Selected crystals of space group F-43m and their calculated lattice parameter a and density of states near the Fermi level

The following table presents the lattice parameter a and density of states near the Fermi level of 6 crystals of space group F-43m, as calculated with vdW-DF-cx using VASP.

\begin{tabular}{lrr}
\hline
crystal & a (Å) & DOS within 0.2 eV of the Fermi level (states/eV per atom) \\
\hline
InCu4Sn & 7.12 & 0.2 \\
Cu4AuSn & 6.97 & 0.4 \\
Cu4AgSn & 6.97 & 0.4 \\
Cu4PdSn & 6.89 & 0.5 \\
MnCoRuSi & 5.74 & 0.5 \\
TaMnAlRu & 6.05 & 0.9 \\
\hline
\end{tabular}

The largest lattice parameter a in the table belongs to InCu4Sn, with 7.12 Å. The smallest lattice parameter a is that of MnCoRuSi, with 5.74 Å. The table shows a tendency for the lattice parameter a to decrease as the density of states near the Fermi level increases, such that crystals with a higher density of states near the Fermi level mostly have a smaller lattice parameter a. One deviation concerns TaMnAlRu and MnCoRuSi. The density of states near the Fermi level is higher for TaMnAlRu, at 0.9 states/eV per atom against 0.5 states/eV per atom, but the lattice parameter a of TaMnAlRu, 6.05 Å, is larger than that of MnCoRuSi, 5.74 Å.